For this table I ran UPET with PET-OMat-S on 11 crystals of space group Pmn2_1 and took their transverse speed of sound, longitudinal speed of sound and mean nearest-neighbour distance from the output. Keep in mind that the mean atomic mass is not a computed result. It is fixed by the composition.

```
crystal     transverse speed of sound (km/s)  mean atomic mass (u)  longitudinal speed of sound (km/s)  mean nearest-neighbour distance (Å)
SrCaH4                                 3.320                 21.96                                 5.4                                 2.36
In2AsP                                 2.383                 83.88                                 4.3                                 2.60
CuAgAs2Te2                             1.562                 96.08                                 3.4                                 2.53
NiAg2Sn                                1.406                 98.29                                 3.6                                 2.79
TiIrSi2                                2.039                 74.06                                 5.1                                 2.49
Pd2GePb                                1.595                123.17                                 3.5                                 2.64
TiNiGe2                                2.162                 62.95                                 4.7                                 2.47
AuRuGe2                                2.115                110.82                                 4.2                                 2.51
MgCu2SiS4                              2.971                 38.47                                 5.8                                 2.23
Fe4Co2SiGe                             3.370                 55.25                                 6.5                                 2.43
Sc2SiPb                                2.525                 81.30                                 4.5                                 2.78
```

I get the highest transverse speed of sound for Fe4Co2SiGe (3.370 km/s) and the lowest transverse speed of sound for NiAg2Sn (1.406 km/s). As far as I can see, longitudinal speed of sound and transverse speed of sound tend to rise together here. I'd point out TiIrSi2 and In2AsP as a counterexample. TiIrSi2 has a longitudinal speed of sound of 5.1 km/s and In2AsP one of 4.3 km/s, while their transverse speeds of sound are 2.039 km/s and 2.383 km/s, so the transverse speed of sound of TiIrSi2 is lower. The 4 crystals that contain silicon have a mean transverse speed of sound of 2.726 km/s. For the others it is 2.078 km/s.